# A table of electron affinity and band gap for single layers

Below are the electron affinity and band gap of 14 single layers. None of these numbers comes from experiment. They were all calculated in Quantum ESPRESSO at the LDA level. A note on structures. These were relaxed with PBEsol before the calculations here.

```
crystal     electron affinity (eV)  band gap (eV)
TiS3                           5.4           0.18
MoS3                           5.7           0.53
HfS3                           5.1           0.92
ZrS3                           5.2           0.95
GeSnSe2                        3.6           0.96
WMoO4                          5.7           1.17
Pt3TeSe3S2                     4.6           1.35
Si3As2P                        4.2           1.37
PbPSe3                         4.4           1.41
SiAs                           4.1           1.45
Si3AsP2                        4.3           1.47
W2MoSe6                        3.8           1.60
GeO                            3.8           2.01
PbPS3                          4.2           2.04
```

ZrS3 and GeSnSe2 have nearly equal band gap, 0.95 eV and 0.96 eV. Yet for ZrS3 the electron affinity is 5.2 eV, and for GeSnSe2 it is 3.6 eV. The band gap and the electron affinity tend to move in opposite directions in this table. A crystal with a larger band gap will most often have a smaller electron affinity. A few may break the pattern. Not every pair follows the trend. For Si3AsP2 the band gap is 1.47 eV and the electron affinity is 4.3 eV. For GeSnSe2 they are 0.96 eV and 3.6 eV. So Si3AsP2 has the larger band gap, but its electron affinity is larger. Compare two groups. Group one: the 6 crystals that contain sulfur, with a mean electron affinity of 5.0 eV. Group two: the rest, with 4.2 eV.